Computed distance to the site's neighbours and change in volume per atom across point defects in crystals that contain calcium

Listed are 13 point defects in crystals that contain calcium together with their distance to the site's neighbours and change in volume per atom. The numbers come from calculations with r2SCAN, run in VASP.

```
crystal   crystal structure                      defect  mean distance to neighbours (Å)  change in volume (%)
CaTl              CsCl type                    12.5% Hf                           3.1475                 -3.37
CaZrO3     cubic perovskite                      25% Nb                           2.0011                 -2.06
CaC2                   C2/c   N-doped, cell of 24 atoms                           1.1879                 -1.97
CaIn2              P6_3/mmc                    8.33% Ag                           3.1946                 -1.00
CaRhO3                 Cmcm                     8.33% N                           1.7983                 -0.06
Ba2CaWO6               I4/m   K-doped, cell of 30 atoms                           3.0242                  0.22
CaSe              rock salt  Bi-doped, cell of 32 atoms                           3.0304                  0.90
CaAuAs             P6_3/mmc                    12.5% La                           3.2575                  1.01
CaAl2           cubic Laves  Sn-doped, cell of 24 atoms                           2.9312                  1.46
CaPt2           cubic Laves  In-doped, cell of 24 atoms                           2.7106                  1.67
CaZn3O4                 R3m                     6.25% F                           2.1862                  1.96
Ca3PbO                Pm-3m   P-doped, cell of 35 atoms                           2.6320                  4.99
CaHClO               P6_3mc                       25% P                           1.4057                 11.59
```

At 11.59 %, CaHClO with 25% P tops the table in change in volume per atom, while CaTl with 12.5% Hf sits at the bottom with -3.37 %. If you sort the entries by distance to the site's neighbours, the change in volume per atom does not follow any clear pattern.